This table holds the calculated electron affinity, ionisation energy and minimum direct gap of 7 films with (11-20) faces. The calculations were done in SIESTA 5.4.2 at the vdW-DF-cx level. Before these calculations, all structures were relaxed with r2SCAN.

| crystal | crystal structure | film | electron affinity (eV) | ionisation energy (eV) | minimum direct gap (eV) |
|---|---|---|---|---|---|
| Al4SbAs2P(11-20) | P3m1 | 4.1 Å | 3.5 | 5.432 | 2.1 |
| MgZnSeS(11-20) | R3m | 4.0 Å | 3.0 | 6.327 | 3.4 |
| InP(11-20) | wurtzite | 8.4 Å | 3.8 | 5.357 | 1.6 |
| SiGeSn(11-20) | P3m1 | 6.2 Å, H-capped | 3.2 | 4.632 | 1.5 |
| GaBN2(11-20) | P3m1 | 4.3 Å | 3.7 | 5.183 | 1.6 |
| GaInP2(11-20) | P3m1 | 4.0 Å | 3.6 | 5.500 | 2.0 |
| Al2GaIn2As5(11-20) | R3m | 8.3 Å | 3.8 | 5.079 | 1.4 |

Crystals with a higher ionisation energy mostly have a larger minimum direct gap as well. This does not hold for GaInP2(11-20) and Al4SbAs2P(11-20). The ionisation energy of GaInP2(11-20) is higher (5.500 eV against 5.432 eV), but its minimum direct gap of 2.0 eV is smaller than the 2.1 eV of Al4SbAs2P(11-20). Of all crystals here, Al2GaIn2As5(11-20) comes out with the smallest minimum direct gap, 1.4 eV. At the other end is MgZnSeS(11-20), with 3.4 eV.